Below are the lattice parameter c, density and density of states near the Fermi level of 7 crystals of space group P6/mmm. These were computed, not measured. We used PW91 as run in GPAW 26.7.0. We did not calculate the mean atomic mass. We read it off the chemical formula.

| crystal | c (Å) | mean atomic mass (u) | density (g/cm³) | DOS within 0.2 eV of the Fermi level (states/eV per atom) |
|---|---|---|---|---|
| LaCu2 | 3.8542 | 89 | 7.02 | 0.6 |
| ScBe5 | 3.5262 | 15 | 2.39 | 0.3 |
| ScB2 | 3.5209 | 22 | 3.68 | 0.3 |
| HfB2 | 3.4968 | 67 | 11.10 | 0.1 |
| ZrBe5 | 3.4619 | 23 | 3.62 | 0.3 |
| HfBe5 | 3.4454 | 37 | 6.05 | 0.2 |
| HfC2 | 3.2186 | 68 | 11.49 | 0.3 |

We saw a tendency in the table. Where the mean atomic mass was higher, the density was mostly higher too. An exception appeared with LaCu2. Its mean atomic mass of 89 u exceeded the 67 u of HfB2. Its density of 7.02 g/cm³ was nonetheless lower than that of HfB2, which was 11.10 g/cm³. LaCu2 was less dense than HfB2. This held even though its atoms were heavier. They occupied more space: 20.98 Å³ per atom compared with 9.97 Å³. With density equal to mean atomic mass over volume per atom, that was enough. The density ranged from 2.39 g/cm³ for ScBe5 to 11.49 g/cm³ for HfC2.